### A comparison of density of states near the Fermi level and work function across films with (100) faces that contain gallium

The table below lists the density of states near the Fermi level and work function of 16 films with (100) faces that contain gallium, all calculated with PBE in SIESTA. Before these calculations, the structures were relaxed using a different method, PBEsol.

| crystal | crystal structure | film | DOS within 0.2 eV of the Fermi level (states/eV per atom) | work function (eV) |
|---|---|---|---|---|
| Zr3Ga2(100) | P4/mbm | 14.5 Å | 1.17 | 3.22 |
| Ta9Ga4Pb2(100) | – | 10 Å, Pb at the surface | 0.59 | 3.82 |
| Ta9Ga4Cd2(100) | – | 10 Å, Cd at the surface | 0.78 | 3.91 |
| Ga2Pd4PbSb(100) | – | 7 Å, Pb at the surface | 0.45 | 3.96 |
| Al5Ga(100) | C2/m | 12.0 Å | 0.40 | 4.04 |
| GaCoAgSb(100) | Pmn2_1 | 7.8 Å | 0.81 | 4.07 |
| Ta3Ga2(100) | – | 10 Å, Ga at the surface | 0.66 | 4.07 |
| V2Ga5(100) | P4/mbm | 4.4 Å | 1.17 | 4.14 |
| Ta2AlGa4Tl(100) | – | 8 Å, Tl at the surface | 0.57 | 4.14 |
| TiGa3(100) | I4/mmm | 7.5 Å | 0.71 | 4.16 |
| Ta2AlGa4In(100) | – | 8 Å, In at the surface | 0.54 | 4.18 |
| NbGa3(100) | I4/mmm | 5.7 Å | 0.72 | 4.19 |
| MnGaNi2(100) | I4/mmm | 7.5 Å | 0.74 | 4.23 |
| TaAlGa2(100) | I-4m2 | 5.7 Å | 0.71 | 4.26 |
| GaPd2Sb(100) | – | 7 Å, Sb at the surface | 0.44 | 4.40 |
| Ga2Pd4SbAs(100) | – | 7 Å, As at the surface | 0.48 | 4.48 |

The work function is largest for Ga2Pd4SbAs(100), at 4.48 eV, and smallest for Zr3Ga2(100), at 3.22 eV. I could not find a clear connection between the work function and the density of states near the Fermi level in these results. Although the work function of Al5Ga(100) (4.04 eV) is very close to that of GaCoAgSb(100) (4.07 eV), the density of states near the Fermi level is quite different: 0.40 states/eV per atom against 0.81 states/eV per atom.